Unnamed-code calculations with PBE give the volume per atom and density listed here for 8 crystals of space group Pm-3m. Unlike the other columns, mean atomic mass needs no calculation beyond the formula.

<table>
<tr><th>crystal</th><th>volume per atom (Å³)</th><th>mean atomic mass (u)</th><th>density (g/cm³)</th></tr>
<tr><td>Sn</td><td>29.5</td><td>118.71</td><td>6.690</td></tr>
<tr><td>V3InN4</td><td>10.1</td><td>40.46</td><td>6.660</td></tr>
<tr><td>Mg4Se3S</td><td>20.2</td><td>45.77</td><td>3.772</td></tr>
<tr><td>ScIn3N4</td><td>12.7</td><td>55.68</td><td>7.287</td></tr>
<tr><td>GeSn3Te4</td><td>31.6</td><td>117.39</td><td>6.176</td></tr>
<tr><td>ScHf3N4</td><td>11.7</td><td>79.56</td><td>11.339</td></tr>
<tr><td>GaCu3N</td><td>12.7</td><td>54.87</td><td>7.198</td></tr>
<tr><td>Co4C</td><td>10.4</td><td>49.55</td><td>7.931</td></tr>
</table>

- Where the volume per atom is larger, the mean atomic mass is usually higher too.
- The trend fails for Mg4Se3S against ScHf3N4. Volume per atom: 20.2 Å³ and 11.7 Å³. Mean atomic mass: 45.77 u and 79.56 u. So Mg4Se3S has the larger volume per atom, yet its mean atomic mass is lower.
- The 4 crystals that contain nitrogen have a mean volume per atom of 11.8 Å³, the others one of 22.9 Å³.